Tabulated volume per atom and band gap of crystals of space group I222

Listed below are 9 crystals of space group I222 together with their volume per atom and band gap. These values were obtained from PBEsol calculations in VASP. It should be kept in mind that the mean atomic mass follows from the composition and was not calculated. These results do not indicate whether each crystal can actually be made, and some of the crystals exist only on paper.

```
crystal,volume per atom (Å³),mean atomic mass (u),band gap (eV)
GaInTe2,28.518,109.94,0.000
CaAu2SiS4,22.163,73.79,0.914
HfTa4NbSi12,14.541,74.01,0.000
BaAg2SnS4,24.218,75.00,0.271
BaAg2SnSe4,27.417,98.46,0.000
Cs4VGaAs4,34.758,95.20,0.000
Al2GaInTe4,27.300,93.61,0.000
Na4ZnCdS4,22.112,39.80,2.004
AlGaIn2Te4,28.101,104.59,0.000
```

The data indicate that mean atomic mass and volume per atom tend to increase together. A higher mean atomic mass is mostly accompanied by a larger volume per atom. One exception is AlGaIn2Te4, compared with Cs4VGaAs4. Although the mean atomic mass of AlGaIn2Te4 is higher (104.59 u against 95.20 u), its volume per atom (28.101 Å³) is smaller than that of Cs4VGaAs4 (34.758 Å³). The volume per atom ranges from 14.541 Å³ for HfTa4NbSi12 to 34.758 Å³ for Cs4VGaAs4.